The table lists 6 carbon interstitials together with their maximum atomic spin moment and defect formation energy. All values were calculated with PBEsol in Quantum ESPRESSO 7.5.

| crystal | crystal structure | defect | max. spin moment of an atom (μB) | defect formation energy (eV) |
|---|---|---|---|---|
| NiCO3 | R-3c | C interstitial, cell of 41 atoms | 1.5 | 4.24 |
| CrAuS2 | R-3m | C interstitial, cell of 33 atoms | 2.5 | 3.42 |
| Mn3W3C | Fd-3m | C interstitial, cell of 29 atoms | 0.0 | 1.52 |
| Co | fcc | C interstitial, cell of 28 atoms | 1.7 | 0.47 |
| MnNi3 | Cu3Au type | C interstitial, cell of 33 atoms | 3.1 | 0.32 |
| AlNi3 | Cu3Au type | C interstitial, cell of 33 atoms | 0.0 | -0.45 |

The defect formation energy and the maximum atomic spin moment show no clear relation in this table.

The defects have no charge. When atoms are added or removed, they are exchanged with the pure elements, and the energies are given on that basis.